### Computed maximum shift of a host atom and maximum gap near the Fermi level of aluminium vacancies in crystals that contain arsenic

The table below lists maximum shift of a host atom and maximum gap near the Fermi level for 11 aluminium vacancies in crystals that contain arsenic. All values were calculated with PBE in GPAW 26.7.0.

| crystal | crystal structure | defect | max. shift of a host atom (Å) | max. gap near the Fermi level (eV) |
|---|---|---|---|---|
| Al3As2P | P3m1 | Al vacancy (next to 3 As and 1 P), cell of 23 atoms | 0.1 | 1.1 |
| Al5As4P | R3m | Al vacancy (site 3 of 5), cell of 29 atoms | 0.2 | 0.8 |
| Al8GaInAs10 | Cm | Al vacancy (site 3 of 8), cell of 39 atoms | 0.2 | 1.0 |
| Ga3AlAs4 | Amm2 | Al vacancy, cell of 31 atoms | 0.2 | 0.3 |
| Al4GaAs5 | Imm2 | Al vacancy (site 1 of 2), cell of 29 atoms | 0.3 | 1.0 |
| GaAlAs2 | R3m | Al vacancy (site 1 of 2), cell of 31 atoms | 0.3 | 0.5 |
| AlGa2As3 | P3m1 | Al vacancy, cell of 53 atoms | 0.3 | 0.4 |
| Al3Ga4As7 | Cm | Al vacancy (site 1 of 3), cell of 41 atoms | 0.3 | 0.6 |
| AlInAsP | R3m | Al vacancy, cell of 27 atoms | 0.6 | 0.7 |
| Al5GaAs6 | Pmm2 | Al vacancy (site 3 of 3), cell of 23 atoms | 0.8 | 1.3 |
| Al8AsP7 | Pmm2 | Al vacancy (site 5 of 6), cell of 31 atoms | 0.9 | 1.0 |

No clear link between the maximum shift of a host atom and the maximum gap near the Fermi level appears in these results. The maximum gap near the Fermi level of the Al vacancy in Al5GaAs6 is the largest in the set (1.3 eV). The maximum gap near the Fermi level of the Al vacancy in Ga3AlAs4 is the smallest (0.3 eV).